# Computed density of states near the Fermi level and formation energy of crystals of space group P6_3/mmc

Calculated density of states near the Fermi level and formation energy are given here for 14 crystals of space group P6_3/mmc. The method is LDA, and the program is SIESTA 5.4.2. Mean atomic masses come from the chemical formula alone.

| crystal | DOS within 0.2 eV of the Fermi level (states/eV per atom) | mean atomic mass (u) | formation energy (eV/atom) |
|---|---|---|---|
| Ti2InN | 0.547 | 56.14 | -1.48 |
| Zr2InN | 0.378 | 77.82 | -1.47 |
| MoN | 0.373 | 54.98 | -1.06 |
| SrPtAs | 0.713 | 119.21 | -1.04 |
| SrRhAs | 0.905 | 88.48 | -0.84 |
| TiC | 0.132 | 29.94 | -0.66 |
| BaInP | 0.435 | 94.37 | -0.62 |
| Ti2Sn | 0.595 | 71.48 | -0.40 |
| Ti3Sn | 1.015 | 65.58 | -0.36 |
| NiIrGe | 0.558 | 107.85 | -0.11 |
| NiRuGe | 0.823 | 77.46 | -0.07 |
| NiSi | 0.483 | 43.39 | 0.00 |
| InSn2N | 0.348 | 91.56 | 0.07 |
| Cu3Ir | 0.893 | 95.71 | 0.17 |

The formation energy is highest for Cu3Ir (0.17 eV/atom). It is lowest for Ti2InN (-1.48 eV/atom). Across this table, knowing the formation energy of a crystal says little about its mean atomic mass.